Calculated electron affinity, ionisation energy and band gap for films that contain aluminium

Using VASP at the vdW-DF-cx level, we computed the electron affinity, ionisation energy and band gap of 6 films that contain aluminium. The table collects these results. The structures used here were not relaxed with the same method: they had been relaxed with PBE beforehand.

\begin{tabular}{lrrrrr}
\hline
crystal & crystal structure & film & electron affinity (eV) & ionisation energy (eV) & band gap (eV) \\
\hline
AlGa2Sb2As(11-20) & P3m1 & 8.6 Å & 4.059 & 4.9 & 0.810 \\
AlGa2As3(010) & Imm2 & 18.3 Å & 4.246 & 5.2 & 0.912 \\
AlGaTlP3(010) & Imm2 & 6.0 Å & 4.872 & 5.2 & 0.367 \\
AlIn2P3(11-20) & P3m1 & 8.2 Å & 4.067 & 5.5 & 1.442 \\
Al5As2P3(100) & Imm2 & 4.0 Å & 3.787 & 6.0 & 2.164 \\
AlPO4(001) & P2\_1 & 13.5 Å & 3.418 & 7.9 & 4.485 \\
\hline
\end{tabular}

Of the crystals in the table, AlGaTlP3(010) has the largest electron affinity, 4.872 eV, and AlPO4(001) has the smallest, 3.418 eV. Compare the electron affinity with the band gap: where the first is larger, the second is usually smaller.

A counterexample is found in AlGa2As3(010) and AlGa2Sb2As(11-20): 4.246 eV against 4.059 eV in electron affinity, so AlGa2As3(010) has the larger electron affinity, but 0.912 eV against 0.810 eV in band gap, so its band gap is larger. Split the table into the 3 crystals that contain gallium and the rest. The mean electron affinity is 4.392 eV in the first group and 3.757 eV in the second.